### Crystals of two elements: calculated Debye temperature, Young's modulus and elastic constant C11

Using MACE with MACE-MPA-0, the Debye temperature, Young's modulus and elastic constant C11 were calculated for 8 crystals of two elements, and the table below presents them side by side.

```json
[
  {"crystal": "ZrS2 (I-42d)", "elastic Debye temperature (K)": 178.26, "Young's modulus (GPa)": 19.9, "C11 (GPa)": 23},
  {"crystal": "PtBi (NiAs type)", "elastic Debye temperature (K)": 161.87, "Young's modulus (GPa)": 74.7, "C11 (GPa)": 127},
  {"crystal": "Si7Ge (P-43m)", "elastic Debye temperature (K)": 505.92, "Young's modulus (GPa)": 119.8, "C11 (GPa)": 124},
  {"crystal": "Cu3Pt (Cu3Au type)", "elastic Debye temperature (K)": 306.45, "Young's modulus (GPa)": 153.0, "C11 (GPa)": 193},
  {"crystal": "Fe3Ge (Cu3Au type)", "elastic Debye temperature (K)": 402.17, "Young's modulus (GPa)": 167.7, "C11 (GPa)": 206},
  {"crystal": "Ni3Au (Cu3Au type)", "elastic Debye temperature (K)": 355.59, "Young's modulus (GPa)": 198.4, "C11 (GPa)": 234},
  {"crystal": "FeNi2 (CdI2 type)", "elastic Debye temperature (K)": 467.44, "Young's modulus (GPa)": 219.6, "C11 (GPa)": 308},
  {"crystal": "MoB2 (I4_1/amd)", "elastic Debye temperature (K)": 701.72, "Young's modulus (GPa)": 366.7, "C11 (GPa)": 490}
]
```

- On the whole, the Young's modulus and the elastic constant C11 rise together: where the Young's modulus is higher, the elastic constant C11 is mostly higher too, with some exceptions.
- Compare Si7Ge with PtBi: Si7Ge has the higher Young's modulus, 119.8 GPa against 74.7 GPa, while its elastic constant C11 of 124 GPa is lower than the 127 GPa of PtBi.
- The Young's modulus ranges from 19.9 GPa for ZrS2 up to 366.7 GPa for MoB2, so these two crystals mark the lowest and the highest Young's modulus in the table.